The table below collects the density and Young's modulus of 10 crystals that contain magnesium, all of them calculated with PET-OMat-S+D3(BJ) in UPET 0.3.1.

| crystal | density (g/cm³) | Young's modulus (GPa) |
|---|---|---|
| Mg3Si2SnN6 (P31m) | 3.93 | 191 |
| Mg2SiSnN4 (Ama2) | 4.27 | 192 |
| K2MgFeF6 (C2/m) | 3.28 | 77 |
| Mg3As2 (P-3m1) | 3.61 | 72 |
| SrMgSe2 (R-3m) | 4.54 | 77 |
| MgZn2Al3Sb3Te3 (Cm) | 4.63 | 60 |
| Mg2Hg2Se3S (Fmm2) | 5.60 | 38 |
| MgInSiN3 (Cc) | 4.80 | 217 |
| NaLaMg4P4 (P2/m) | 2.96 | 94 |
| Mg5Te4Se (I-4) | 3.76 | 30 |

In this table the density does not follow the Young's modulus in any evident manner. Among these crystals the density is highest for Mg2Hg2Se3S, at 5.60 g/cm³, and lowest for NaLaMg4P4, at 2.96 g/cm³.